All entries in the table below, the lattice parameter a, longitudinal speed of sound and elastic constant C12 of 6 crystals with the cubic perovskite structure, are results of calculations with r2SCAN performed in the unnamed plane-wave code.

```
crystal  a (Å)  longitudinal speed of sound (km/s)  C12 (GPa)
BaNbO3   4.100                               6.849      107.9
SrNbO3   4.038                               7.334       97.7
KPdF3    4.237                               4.961       54.1
CaTiO3   3.852                               9.413      105.9
CaNbO3   3.997                               7.809       97.3
TiInO3   3.881                               7.057      134.0
```

- The lattice parameter a is largest for KPdF3 (4.237 Å) and smallest for CaTiO3 (3.852 Å).
- Crystals with a larger lattice parameter a mostly show a lower longitudinal speed of sound, even if a few do not follow this pattern.
- The tendency breaks down for SrNbO3 and TiInO3: SrNbO3 has the larger lattice parameter a of the two (4.038 Å against 3.881 Å), yet its longitudinal speed of sound (7.334 km/s) is higher than that of TiInO3 (7.057 km/s).
- A clear group trend appears in CaNbO3 3.997 Å, SrNbO3 4.038 Å, BaNbO3 4.100 Å, where the lattice parameter a increases step by step as one element moves down its group.